Maximum shift of a host atom, outward shift of the neighbours and defect formation energy for a set of point defects in crystals that contain thallium

For 18 point defects in crystals that contain thallium I computed maximum shift of a host atom, outward shift of the neighbours and defect formation energy at the PET-OMat-S level in UPET. The table gives the values.

```
crystal,crystal structure,defect,max. shift of a host atom (Å),mean outward shift of neighbours (Å),defect formation energy (eV)
TlNi2Se2,I4/mmm,"Se-on-Ni antisite, cell of 25 atoms",0.9,0.5,1.0
TlNi2S2,I4/mmm,"Tl-on-Ni antisite, cell of 25 atoms",0.5,0.5,2.0
CsKTl2O2,P-1,"K vacancy, cell of 35 atoms",0.3,0.3,1.5
NbTl3Se2S2,Fmm2,"S-on-Tl antisite (6-fold site), cell of 32 atoms",1.2,0.3,1.2
TlI,rock salt,"Tl vacancy, cell of 31 atoms",0.2,0.2,-0.2
RbTl5BrCl5,Pmmm,"Cl vacancy (site 1 of 3), cell of 23 atoms",0.2,0.1,3.3
Tl2Pt,I4/mcm,"Tl-on-Pt antisite, cell of 24 atoms",0.2,0.1,0.9
TlBr,rock salt,"Tl vacancy, cell of 31 atoms",0.1,0.1,-0.4
ZrTlCuN2,P-4m2,"Cu vacancy, cell of 39 atoms",0.3,0.1,-0.1
Ti6AlTlN2,Fm-3m,"Al vacancy, cell of 39 atoms",0.1,0.1,2.8
Na6TlBi,R-3m,"Tl vacancy, cell of 31 atoms",0.2,0.0,0.5
La3Mg3Ga2Tl,P3,"Ga vacancy (next to 3 La and 6 Mg), cell of 26 atoms",0.1,0.0,2.0
TlPd3,I4/mmm,"Pd vacancy (site 1 of 3), cell of 31 atoms",0.1,0.0,0.9
InTlSb4,P6/mmm,"Sb-on-Tl antisite, cell of 36 atoms",0.1,-0.1,0.8
Mg17Al6Tl6,C2,"Tl vacancy (next to 1 Al, 9 Mg and 2 Tl), cell of 28 atoms",0.8,-0.1,0.1
Tl2WCl6,Fm-3m,"W-on-Tl antisite, cell of 36 atoms",0.2,-0.2,8.1
TlBiS2,R-3m,"Bi-on-Tl antisite, +1.5% biaxial strain in the (0001) plane, cell of 28 atoms",0.3,-0.3,1.3
Tl3AsSe2S,Cm,"As vacancy, cell of 27 atoms",1.8,-0.6,1.4
```

The largest value of defect formation energy in this set, 8.1 eV, is that of the W-on-Tl antisite in Tl2WCl6. The smallest, -0.4 eV, is that of the Tl vacancy in TlBr. Within this set, the defect formation energy does not follow the maximum shift of a host atom in any recognizable manner.